Here we have calculated the densities of states near the Fermi level for 12 crystals that contain silicon, using LDA as the method and SIESTA as the program, and collected the results in a table. The geometry of each crystal was taken from a previous relaxation, which used PBEsol as its method. The mean atomic mass in the table is not a result of the calculations. It follows directly from the chemical formula.

```
crystal      structure  mean atomic mass (u)  DOS within 0.2 eV of the Fermi level (states/eV per atom)
W3Si4Ge2          Fmm2                  89.9                                                      0.132
TaWSi4            Cmmm                  79.5                                                      0.235
CoNiIrSi6         P3m1                  53.2                                                      0.236
NiPtSiGe        Pmc2_1                  88.6                                                      0.240
Ni3Pd3Si2Ge         Pm                  69.3                                                      0.249
TiSi2             Fddd                  34.7                                                      0.363
Ni2SiGe           P2_1                  54.5                                                      0.365
CoPdSi2           P2_1                  55.4                                                      0.421
WSiC2           P6_3mc                  59.0                                                      0.456
HfWSi             P3m1                 130.1                                                      0.477
Ru2SiGe         Pmn2_1                  75.7                                                      0.709
TaCo6SiGe          P-6                  70.6                                                      1.199
```

For these crystals, the mean atomic mass varies without any clear link to the density of states near the Fermi level. It can also help to split the table into groups. The 3 crystals that contain cobalt have a mean density of states near the Fermi level of 0.619 states/eV per atom, while the rest have a mean of 0.358 states/eV per atom. If we sort the table by density of states near the Fermi level, TaCo6SiGe comes out on top with 1.199 states/eV per atom, and W3Si4Ge2 sits at the bottom with 0.132 states/eV per atom.